I ran PET-OMAD-S calculations in UPET for 16 crystals that contain silver, and the table collects the resulting formation energy, volume per atom and elastic constant C12.

```
crystal     structure  formation energy (eV/atom)  volume per atom (Å³)  C12 (GPa)
NbAlAgRu        F-43m                     -0.1137                  15.5      173.7
MgGaAgPt        F-43m                     -0.3566                  15.8      125.4
AlCuAg           I4mm                     -0.1237                  14.1      121.1
Ag3As        P6_3/mmc                      0.1364                  18.2       97.9
AgAuSn            R3m                      0.0469                  19.7       78.4
TiAlAg2          P4mm                     -0.1651                  16.1       63.3
AlAg2Ru2As       P4mm                      0.0349                  16.3       58.6
GaAgTeSe         P3m1                     -0.1436                  22.1       56.6
BaZrAg2Sb4       P4mm                     -0.4764                  25.3       55.0
SrGa2Ag3       P6/mmm                     -0.2722                  20.1       43.6
Li2InAg       Heusler                     -0.2552                  16.3       38.7
Ag2SnPbTe4        I-4                     -0.0516                  35.7       33.8
CsAg4Se3       P4/mmm                     -0.3012                  24.4       27.6
Al4CuAg        P4/mmm                      0.0793                  17.3       24.8
Ba3AgN       P6_3/mmc                     -0.3036                  33.7       19.8
Ag6SbPS6           R3                     -0.1106                  20.7       15.8
```

The highest elastic constant C12 in the table belongs to NbAlAgRu (173.7 GPa), and the lowest to Ag6SbPS6 (15.8 GPa). The volume per atom and the elastic constant C12 broadly run in opposite directions here. A larger volume per atom usually means a lower elastic constant C12, though not in every case. An example that does not fit is GaAgTeSe against Al4CuAg: 22.1 Å³ against 17.3 Å³ in volume per atom, but 56.6 GPa against 24.8 GPa in elastic constant C12, so the elastic constant C12 of GaAgTeSe is higher. Ag2SnPbTe4 and Ag6SbPS6 are another exception: Ag2SnPbTe4 has the larger volume per atom of the two (35.7 Å³ against 20.7 Å³), yet its elastic constant C12 is higher, at 33.8 GPa compared with 15.8 GPa for Ag6SbPS6.